The Debye temperature, Poisson's ratio, density and elastic constant C13 below were calculated for 12 crystals of space group I4/mmm with PET-OMat-S, using UPET 0.3.1.

```
crystal	elastic Debye temperature (K)	Poisson's ratio	density (g/cm³)	C13 (GPa)
SrLi2Si2	412.34	0.16	2.45	16
HfAl3	425.43	0.23	6.28	62
HfTa2C3	539.54	0.23	13.74	117
Cr2Ga	476.86	0.23	7.63	87
LaMn4Ga8	338.78	0.23	7.28	26
Y2In3N5	506.32	0.23	7.13	108
NbSi2	573.21	0.24	5.55	86
Ni2Mo3Si10	583.70	0.25	5.18	103
ThAl8Cu4	403.60	0.28	5.71	68
Nb4Sn3	329.49	0.30	8.67	87
NbW4	340.41	0.32	16.63	176
InCuPd2	282.54	0.35	10.36	120
```

As elastic constant C13 rises, density mostly rises too. Ni2Mo3Si10 and LaMn4Ga8 break the pattern. The elastic constant C13 of Ni2Mo3Si10 is higher (103 GPa against 26 GPa), but its density is lower (5.18 g/cm³ against 7.28 g/cm³).

Mean elastic constant C13: 116 GPa for the 3 crystals that contain niobium, 79 GPa for the rest. The elastic constant C13 is highest for NbW4, at 176 GPa, and lowest for SrLi2Si2, at 16 GPa.